Calculated mean nearest-neighbour distance, maximum zone-centre phonon frequency without LO shift, formation energy and minimum optical phonon frequency of crystals of three elements

Below are 15 crystals of three elements with their mean nearest-neighbour distance, maximum zone-centre phonon frequency without LO shift, formation energy and minimum optical phonon frequency. Each value was computed in MACE 0.3.16 at the MACE-MPA-0 level.

```
crystal	structure	mean nearest-neighbour distance (Å)	max. phonon at Γ, no LO shift (cm⁻¹)	formation energy (eV/atom)	min. optical phonon at Γ (cm⁻¹)
InAu2Sn	F-43m	3.0593	96	0.02	45.41
AgPd2Sn	F-43m	2.8283	154	-0.26	108.11
Sr3SiS	P3m1	3.0464	225	-0.76	42.66
Sc10Si3Ge3	P-62m	2.7597	297	-0.81	63.89
ZrNbSi	P3m1	2.5654	337	-0.15	128.05
TiNiSi4	P4/mmm	2.3994	344	-0.31	183.50
Ta2VSi6	C222	2.5356	409	-0.47	132.49
ZrSnO3	P4mm	2.1310	575	-2.54	-93.85
Mg4PdO6	R-3c	2.0291	640	-2.00	-95.88
Ti4CN3	C2/m	2.1146	649	-1.59	175.66
ZrHfO4	P4/mmm	2.2083	662	-3.55	-200.31
Sc3AlN4	R-3m	2.1890	684	-1.74	150.70
AlGaO3	R-3	1.9111	689	-2.56	169.19
Nb4N2O	P-6m2	2.1359	775	-0.83	-277.91
WPN3	Amm2	1.7076	985	-0.20	68.50
```

The mean nearest-neighbour distance spans from 1.7076 Å for WPN3 to 3.0593 Å for InAu2Sn. A higher maximum zone-centre phonon frequency without LO shift usually goes with a smaller mean nearest-neighbour distance in this table. The trend fails for ZrHfO4 against ZrSnO3. Maximum zone-centre phonon frequency without LO shift: 662 cm⁻¹ and 575 cm⁻¹. Mean nearest-neighbour distance: 2.2083 Å and 2.1310 Å. The mean nearest-neighbour distance of ZrHfO4 is larger despite the higher maximum zone-centre phonon frequency without LO shift. The same break in the trend appears for Sc3AlN4 and Mg4PdO6. The maximum zone-centre phonon frequency without LO shift of Sc3AlN4 (684 cm⁻¹) is higher than that of Mg4PdO6 (640 cm⁻¹). Even so, the mean nearest-neighbour distance of Sc3AlN4 (2.1890 Å) is larger than that of Mg4PdO6 (2.0291 Å). A negative frequency in this table stands for an imaginary frequency. An imaginary frequency means that the structure is not stable in this form.